Ionisation energy and band gap for a set of films with (100) faces

Below are calculated values of the ionisation energy and band gap for 13 films with (100) faces. The method is HSE06, and the program is VASP. These calculations start from structures relaxed with r2SCAN.

```
crystal         crystal structure             film  ionisation energy (eV)  band gap (eV)
WO3(100)                   P4/ncc            7.9 Å                     9.7          3.464
HfSiO4(100)               P-42_1m            6.7 Å                     9.0          5.144
TiO2(100)                  rutile           11.5 Å                     8.6          3.629
Sc2O3(100)                   C2/m           22.5 Å                     7.5          5.494
ThSO(100)                  P4/nmm            3.9 Å                     7.2          4.453
SrCaTi2O6(100)              I-42m            8.1 Å                     7.1          3.913
In3As2P(100)                 Imm2            4.3 Å                     5.6          2.322
Ge(100)                  P4_32_12  5.9 Å, H-capped                     5.5          2.023
Al4InSb4P(100)                I-4            9.6 Å                     5.2          0.904
HfNbO4(100)               P-42_1m            9.6 Å                     4.5          0.991
BaCdPF(100)                P4/nmm            6.6 Å                     4.1          1.471
YSc4N5(100)                  I4/m           14.4 Å                     4.0          1.232
YScN2(100)                 P4/nmm           10.1 Å                     3.6          1.512
```

At the top of the range in band gap stands Sc2O3(100), with 5.494 eV. At the bottom stands Al4InSb4P(100), with 0.904 eV. As a tendency, the band gap is larger in crystals whose ionisation energy is higher. This does not hold for every pair. Compare Al4InSb4P(100) with YScN2(100). The ionisation energy is higher for Al4InSb4P(100) (5.2 eV) than for YScN2(100) (3.6 eV). Still, the band gap of Al4InSb4P(100) is smaller, at 0.904 eV against 1.512 eV. WO3(100) is another exception. Its ionisation energy is higher than that of Sc2O3(100), at 9.7 eV against 7.5 eV. Yet its band gap is smaller, at 3.464 eV against 5.494 eV.